## Project table of crystals that contain tellurium with mean nearest-neighbour distance, density of states near the Fermi level, band gap and formation energy

For this entry we calculated the mean nearest-neighbour distance, density of states near the Fermi level, band gap and formation energy of 10 crystals that contain tellurium, using r2SCAN as implemented in the unnamed code.

```
crystal,mean nearest-neighbour distance (Å),DOS within 0.2 eV of the Fermi level (states/eV per atom),band gap (eV),formation energy (eV/atom)
InGeSbTe4 (I-4m2),2.9883,0.311,0.00,-0.0803
CuPbTe2 (P4/mmm),2.9779,0.629,0.00,0.0158
Ag4Te3 (R-3m),2.8889,0.589,0.00,-0.0179
CdHgTeS (P4/mmm),2.8772,0.210,0.00,-0.2621
GaInTeSe (P4/mmm),2.8621,0.315,0.00,-0.3372
TiTe (WC type),2.7933,0.302,0.00,-0.7194
AgInTe2 (R3m),2.7740,0.131,0.00,-0.3115
ScZn2Te3H (P-6m2),2.6680,0.096,0.00,-0.5386
TlCuTe2 (I-42d),2.6601,0.080,0.00,-0.1762
TaTeO (Cmmm),2.3059,0.533,0.00,-1.2630
```

The mean nearest-neighbour distance ranges from 2.3059 Å for TaTeO up to 2.9883 Å for InGeSbTe4. On the whole, the mean nearest-neighbour distance goes up as the formation energy goes up. Expect some exceptions. For TlCuTe2 and GaInTeSe the rule breaks down. The formation energy is -0.1762 eV/atom for TlCuTe2 and -0.3372 eV/atom for GaInTeSe, while the mean nearest-neighbour distance is 2.6601 Å for TlCuTe2 and 2.8621 Å for GaInTeSe, so the mean nearest-neighbour distance of TlCuTe2 is smaller. A calculation like this cannot show whether each crystal can be made, and a few of them are known only on paper.